### The work function, mean nearest-neighbour distance and density of states near the Fermi level of some films with (101) faces

This table covers 9 films with (101) faces. For each one it gives the work function, mean nearest-neighbour distance and density of states near the Fermi level. We calculated these with r2SCAN, using the unnamed code.

```
crystal           crystal structure                     film  work function (eV)  mean nearest-neighbour distance (Å)  DOS within 0.2 eV of the Fermi level (states/eV per atom)
Sc2Sb(101)                   P4/nmm                   14.7 Å                 2.8                                 2.91                                                      1.148
Th4AlIn(101)                      –   9 Å, In at the surface                 3.3                                 3.09                                                      1.069
Sc3AuRu2(101)                P4/mmm                   12.3 Å                 3.3                                 2.68                                                      0.499
Zr2Hf13Si10(101)                  –   8 Å, Zr at the surface                 3.6                                 2.60                                                      0.749
Co2Sn3Bi(101)                     –   8 Å, Bi at the surface                 4.1                                 2.60                                                      0.754
Ti5Al2Sb8(101)                    –  11 Å, Al at the surface                 4.1                                 2.77                                                      0.493
Cu2Ag3(101)                  P4/nmm                   11.2 Å                 4.2                                 2.64                                                      0.274
NiPdSn4(101)                 P4/mmm                    7.3 Å                 4.5                                 2.69                                                      0.452
WGe2(101)                    I4/mmm                    6.1 Å                 4.9                                 2.64                                                      0.629
```

Sc2Sb(101) has the highest density of states near the Fermi level in the table, at 1.148 states/eV per atom. Cu2Ag3(101) has the lowest density of states near the Fermi level, at 0.274 states/eV per atom. The work function and the density of states near the Fermi level tend to move in opposite directions. A crystal with a larger work function usually has a lower density of states near the Fermi level. An exception is Co2Sn3Bi(101). Its work function is larger than that of Sc3AuRu2(101), at 4.1 eV against 3.3 eV. Its density of states near the Fermi level is higher, though, at 0.754 states/eV per atom against 0.499 states/eV per atom.